For 11 films with (100) faces, the density of states near the Fermi level and work function were calculated with r2SCAN in VASP, and the results are collected in the table. The crystal structures had been relaxed with PBE before these calculations.

```
crystal	crystal structure	film	DOS within 0.2 eV of the Fermi level (states/eV per atom)	work function (eV)
HgPtPb4(100)	I422	7.6 Å	0.470	3.868
OsB2(100)	Pmmn	4.3 Å	0.380	5.078
ZrTiSi2(100)	Pmn2_1	7.5 Å	0.526	3.699
NiCu6(100)	C2/m	8.4 Å	0.418	4.545
Hf3Ge2(100)	P4/mbm	7.2 Å	1.015	3.940
TiCu(100)	P4/nmm	4.7 Å	1.067	3.671
V3B2(100)	P4/mbm	8.6 Å	0.633	4.106
NbNi3(100)	Pmmn	4.3 Å	0.798	4.809
AlCu3(100)	Pmmn	6.4 Å	0.417	4.811
Si5Ge3C2(100)	I-4m2	5.4 Å	0.371	5.110
Mo3B2(100)	P4/mbm	6.0 Å	0.434	4.555
```

- The largest work function in the table belongs to Si5Ge3C2(100) (5.110 eV), the smallest to TiCu(100) (3.671 eV).
- The work function and the density of states near the Fermi level broadly move in opposite directions: where the work function is larger, the density of states near the Fermi level is mostly lower.
- NbNi3(100) and HgPtPb4(100) go against this tendency. The work function of NbNi3(100) is larger (4.809 eV against 3.868 eV), while its density of states near the Fermi level is higher: 0.798 states/eV per atom against 0.470 states/eV per atom.
- Hf3Ge2(100) is another exception: it has the larger work function (3.940 eV against 3.699 eV for ZrTiSi2(100)), yet its density of states near the Fermi level is higher, at 1.015 states/eV per atom compared with 0.526 states/eV per atom.
- For ZrTiSi2(100) the work function is 3.699 eV and for TiCu(100) it is 3.671 eV, almost the same. Their density of states near the Fermi level, at 0.526 states/eV per atom and 1.067 states/eV per atom, is clearly different.